## Mean nearest-neighbour distance and surface energy of films that contain calcium

This table gives mean nearest-neighbour distance and surface energy for 10 films that contain calcium. Calculations done in UPET at the PET-MAD-S 1.6 level.

```
crystal         crystal structure    film  mean nearest-neighbour distance (Å)  surface energy (J/m²)
SrCaBr4(11-20)               R-3m   5.2 Å                                2.918                    0.2
CaHgF4(010)                  Cmmm  11.1 Å                                2.225                    0.5
CaMg2Sb2(0001)              P-3m1  14.9 Å                                2.893                    0.6
CaAlAs(11-20)                P3m1   5.9 Å                                2.649                    0.8
Ca3In2As4(001)               Pnnm   6.5 Å                                2.743                    0.9
Ca2NCl(11-20)                R-3m  10.9 Å                                2.445                    1.0
CaAlSi(11-20)               P-6m2   8.4 Å                                2.686                    1.1
SrCaTi2O6(100)              I-42m   8.1 Å                                1.986                    1.2
Ca4ZnO5(110)                 I4/m  15.9 Å                                2.206                    1.3
CaSb2O6(11-20)              P-31m   7.9 Å                                1.988                    1.5
```

CaSb2O6(11-20) has the highest surface energy in the table, 1.5 J/m². SrCaBr4(11-20) has the lowest, 0.2 J/m². Crystals with a larger mean nearest-neighbour distance mostly have a lower surface energy. Not without exceptions. Not all pairs follow. For Ca3In2As4(001), mean nearest-neighbour distance is 2.743 Å and surface energy is 0.9 J/m². For CaHgF4(010), mean nearest-neighbour distance is 2.225 Å and surface energy is 0.5 J/m². So the larger mean nearest-neighbour distance comes with the higher surface energy here. CaHgF4(010) and Ca4ZnO5(110) have nearly the same mean nearest-neighbour distance (2.225 Å and 2.206 Å). Their surface energies differ clearly: 0.5 J/m² and 1.3 J/m². 3 crystals contain oxygen. Their mean surface energy is 1.3 J/m². The others average 0.7 J/m².